Calculated values of mean nearest-neighbour distance and elastic constant C12 for crystals of space group P4/mmm that contain silver

The table below lists the mean nearest-neighbour distance and elastic constant C12 of 11 crystals of space group P4/mmm that contain silver, which I calculated with PBEsol in the unnamed plane-wave code.

| crystal | mean nearest-neighbour distance (Å) | C12 (GPa) |
|---|---|---|
| Sc2GaAg | 2.9058 | 33 |
| VAg3 | 2.7702 | 118 |
| Al3Ag | 2.8196 | 58 |
| Mn6AlAgC2 | 2.0581 | 106 |
| Al5AgWMo | 2.7165 | 151 |
| TiCo6AgC2 | 2.0090 | 151 |
| ZnNiAg2 | 2.7152 | 122 |
| Al3Cu2Ag | 2.6159 | 115 |
| AgPd | 2.7840 | 96 |
| Ti4Al5Ag | 2.8030 | 53 |
| Al4Ni3Ag | 2.4968 | 136 |

There is a general tendency for the elastic constant C12 to be lower when the mean nearest-neighbour distance is larger. This does not hold for Al5AgWMo and Mn6AlAgC2. Although the mean nearest-neighbour distance of Al5AgWMo is larger (2.7165 Å compared with 2.0581 Å), its elastic constant C12 of 151 GPa is higher than the 106 GPa of Mn6AlAgC2.